Computed density and lattice parameter a for a set of crystals of space group P-6m2 that contain nitrogen

The table below collects the calculated density and lattice parameter a of 14 crystals of space group P-6m2 that contain nitrogen, obtained with SCAN in VASP 6.6.1. Unlike the other columns, the mean atomic mass comes from the formula, not from the calculations.

| crystal | density (g/cm³) | a (Å) | mean atomic mass (u) |
|---|---|---|---|
| GaInN2 | 6.7 | 3.5703 | 53.1 |
| InAlN2 | 5.6 | 3.5540 | 42.5 |
| InBN2 | 5.5 | 3.3688 | 38.4 |
| ZrHfN2 | 10.6 | 3.1513 | 74.4 |
| ZrTiN2 | 6.4 | 3.0670 | 41.8 |
| HfNbN2 | 11.2 | 3.0375 | 74.9 |
| HfTiN2 | 10.1 | 3.0341 | 63.6 |
| Ta2CN | 14.7 | 2.9791 | 97.0 |
| HfMoN2 | 11.8 | 2.9661 | 75.6 |
| TaNbN2 | 11.7 | 2.9368 | 75.5 |
| Ta4VN5 | 13.6 | 2.8975 | 84.5 |
| TaWN2 | 15.7 | 2.8869 | 98.2 |
| Ti2W3N5 | 12.0 | 2.8605 | 71.7 |
| TaVN2 | 11.2 | 2.8446 | 65.0 |

With 3.5703 Å, GaInN2 has the largest lattice parameter a in the table, and TaVN2 has the smallest, at 2.8446 Å. As a rule, the lattice parameter a tends to be smaller where the density is higher. Against this tendency, Ta2CN has a higher density than TaVN2 (14.7 g/cm³ against 11.2 g/cm³) but a larger lattice parameter a (2.9791 Å against 2.8446 Å). For the 3 crystals that contain indium, the lattice parameter a averages 3.4977 Å, whereas the other crystals average 2.9692 Å.